**Sheets that contain bismuth and their mean nearest-neighbour distance and minimum direct gap**

The mean nearest-neighbour distance and minimum direct gap of 8 sheets that contain bismuth were calculated with PBE in GPAW 26.7.0, and the results are collected in the following table.

| crystal | mean nearest-neighbour distance (Å) | minimum direct gap (eV) |
|---|---|---|
| In3BiTe4Se2 | 2.84 | 0.7 |
| InBiTeSe2 | 2.87 | 1.0 |
| ScSnBiSe4 | 2.84 | 1.0 |
| Bi2I3Br3 | 2.97 | 2.8 |
| GaSnBiSe4 | 2.82 | 0.7 |
| AgBiP2Te6 | 2.55 | 0.7 |
| Bi4Te3Se2S | 2.99 | 1.2 |
| BiPTeSe2 | 2.61 | 0.5 |

With 2.8 eV, Bi2I3Br3 has the largest minimum direct gap of all entries, whereas the minimum direct gap of BiPTeSe2, 0.5 eV, is the smallest. A larger minimum direct gap is, for most entries, accompanied by a larger mean nearest-neighbour distance. One exception concerns Bi2I3Br3 and Bi4Te3Se2S. The minimum direct gap is larger for Bi2I3Br3 (2.8 eV) than for Bi4Te3Se2S (1.2 eV), whereas the mean nearest-neighbour distance is smaller for Bi2I3Br3 (2.97 Å) than for Bi4Te3Se2S (2.99 Å). Averaged over the 5 crystals that contain tellurium, the minimum direct gap is 0.8 eV. For the remaining crystals the mean is 1.5 eV.